Static permittivity, effective hole mass and formation energy for a set of crystals of two elements

VASP was used to compute the static permittivity, effective hole mass and formation energy of 19 crystals of two elements with PBEsol. The table collects the results.

```
crystal     structure  static relative permittivity  hole mass (mₑ)  formation energy (eV/atom)
TeO2         P4_12_12                          26.2            1.72                     -1.1194
PtP2             Pa-3                          22.1            0.22                     -0.7838
ThO2         fluorite                          19.8            1.19                     -4.0184
CaS         rock salt                          11.6            0.47                     -2.2069
In2S3              Cc                          11.4            0.59                     -0.5551
GeC            P6_3mc                          11.0            0.40                      0.3587
CaH2             Pnma                          10.7            1.70                     -0.6233
SiC            P6_3mc                          10.6            0.63                     -0.2732
CaC2           I4/mmm                          10.0            2.45                      0.0668
Rb2S             Pnma                           9.5            1.65                     -1.0158
RbH         rock salt                           8.4            0.83                     -0.1884
MgTe         wurtzite                           7.9            0.44                     -0.8231
CaI2             Pnnm                           7.8            0.63                     -1.7919
Li2S     antifluorite                           7.4            0.70                     -1.3599
BeS       zinc blende                           7.3            0.45                     -1.0998
NaS             P-62m                           7.2            0.99                     -0.8429
BeO          wurtzite                           7.1            1.03                     -2.8456
KS           P6_3/mmc                           6.8            1.08                     -0.1869
RbO              Immm                           6.1            2.47                     -1.0914
```

At the top for static permittivity stands TeO2, with 26.2. At the bottom stands RbO, with 6.1. There is no obvious pattern between the static permittivity and the effective hole mass in these data. By static permittivity, CaH2 and SiC are almost twins, at 10.7 and 10.6. By effective hole mass they are not. It is 1.70 mₑ for CaH2 and 0.63 mₑ for SiC.